**Results: maximum atomic spin moment and formation energy of crystals of three elements**

This section reports the maximum atomic spin moment and formation energy of 6 crystals of three elements. The values were calculated with VASP, using PBE.

| crystal | structure | max. spin moment of an atom (μB) | formation energy (eV/atom) |
|---|---|---|---|
| MnFe4Si3 | Amm2 | 2.66 | −0.38 |
| Sc4Fe7Ge6 | Im-3m | 1.69 | −0.45 |
| V4AlC3 | P6_3/mmc | 0.00 | −0.51 |
| ScCrB4 | Pbam | 0.88 | −0.71 |
| TiCoAs | Pnma | 0.00 | −0.79 |
| Ca5Ni9P7 | P-6 | 0.00 | −0.79 |

When the crystals are compared in pairs, the one with the higher formation energy usually also has the larger maximum atomic spin moment. Compare V4AlC3 and ScCrB4: the formation energy is higher for V4AlC3 (−0.51 eV/atom against −0.71 eV/atom), whereas the maximum atomic spin moment of V4AlC3 is smaller (0.00 μB against 0.88 μB). This does not follow the tendency.